Below you'll find the degree of spin polarisation near the Fermi level and formation energy of 12 crystals that contain manganese. Everything was calculated in VASP at the PBE level.

| crystal | degree of spin polarisation (%) | formation energy (eV/atom) |
|---|---|---|
| MnPd3 (I4/mmm) | 5 | -0.2194 |
| Mn2Ru3 (Immm) | 7 | 0.0842 |
| MnAl4Au (I422) | 9 | -0.1693 |
| MnCoS2 (R-3m) | 11 | -0.2900 |
| MnNi4PdPt2 (Pmm2) | 38 | -0.1166 |
| Mn2ZnPt (P4mm) | 48 | -0.1004 |
| Mn4AlGaC4 (C2/m) | 48 | 0.2788 |
| MnFeCoPt (Amm2) | 52 | -0.1120 |
| MnTl2CoCl6 (P-3m1) | 54 | -0.9264 |
| Mn2NiAuAs2 (R3m) | 59 | -0.0667 |
| Mn2CoAuSb2 (R3m) | 76 | -0.0575 |
| ScMnO3 (R-3c) | 96 | -2.4646 |

The highest formation energy in the table belongs to Mn4AlGaC4, at 0.2788 eV/atom, and the lowest to ScMnO3, at -2.4646 eV/atom. If you try to line up formation energy against degree of spin polarisation near the Fermi level here, no pattern really shows up.